## Shear modulus and elastic constant C33 across crystals that contain silicon, computed values

Each of the 13 crystals that contain silicon in the table was calculated with PET-OMat-S in UPET, and the columns give the shear modulus and elastic constant C33 that came out.

| crystal | structure | shear modulus (GPa) | C33 (GPa) |
|---|---|---|---|
| Ag2HgSiTe4 | I-42m | 14 | 48.98 |
| SiSn | R-3m | 21 | 97.61 |
| YAl2SiGe | P-3m1 | 40 | 114.89 |
| Zn2SiSnP4 | I-4 | 47 | 115.82 |
| FeCuSi4 | R-3m | 39 | 161.41 |
| Si2Ge5C3 | R3m | 42 | 195.70 |
| Co6SiGe | P4/mmm | 59 | 199.36 |
| NiIrSi4 | P4/mmm | 41 | 214.47 |
| ZrTiSi | P4/nmm | 55 | 248.05 |
| Cr6GaSi | R-3m | 96 | 301.29 |
| TiTa2Si2 | P4/mbm | 117 | 309.08 |
| MgSiO3 | R3c | 136 | 347.82 |
| TiCo6Si3Ge3 | P-6m2 | 114 | 454.75 |

MgSiO3 has the highest shear modulus in the table, at 136 GPa, and Ag2HgSiTe4 has the lowest shear modulus, at 14 GPa. The shear modulus and the elastic constant C33 broadly move together here. Where the shear modulus is higher, the elastic constant C33 is mostly higher too. Compare Zn2SiSnP4 with NiIrSi4. Although Zn2SiSnP4 has a higher shear modulus (47 GPa versus 41 GPa), its elastic constant C33 is lower (115.82 GPa versus 214.47 GPa). Of the crystals in the table, 3 contain titanium. Their mean shear modulus is 95 GPa, while the others have a mean of 54 GPa.